## Calculated formation energy, mean nearest-neighbour distance and band gap of crystals of space group R32

The following values of formation energy, mean nearest-neighbour distance and band gap were obtained from r2SCAN calculations in VASP for 12 crystals of space group R32.

| crystal | formation energy (eV/atom) | mean nearest-neighbour distance (Å) | band gap (eV) |
|---|---|---|---|
| Co2Ru3Mo3 | 0.148 | 2.4448 | 0.0 |
| Nb3Al2W3 | −0.148 | 2.6075 | 0.0 |
| CuSnO3 | −1.288 | 2.0306 | 0.0 |
| Ag3BO3 | −0.993 | 1.7185 | 0.0 |
| Mo3PC2 | −0.169 | 2.2452 | 0.0 |
| Mo3AsP2 | −0.542 | 2.4710 | 0.0 |
| Hf3Mo3Sn2 | −0.149 | 2.7277 | 0.0 |
| Mg5In | −0.056 | 3.1442 | 0.0 |
| InAu6Bi5 | −0.058 | 2.8636 | 0.0 |
| Sc2PbB2S7 | −1.015 | 2.0393 | 2.5 |
| RbZn2BCl2O3 | −2.056 | 1.9117 | 4.4 |
| CsBe2BO3F2 | −3.069 | 1.6226 | 6.7 |

The formation energy ranges from −3.069 eV/atom for CsBe2BO3F2 to 0.148 eV/atom for Co2Ru3Mo3. Crystals with a higher formation energy tend to have a larger mean nearest-neighbour distance as well. An exception is found in Co2Ru3Mo3 and Hf3Mo3Sn2: although the formation energy of Co2Ru3Mo3 is higher (0.148 eV/atom against −0.149 eV/atom), its mean nearest-neighbour distance is smaller than that of Hf3Mo3Sn2 (2.4448 Å against 2.7277 Å).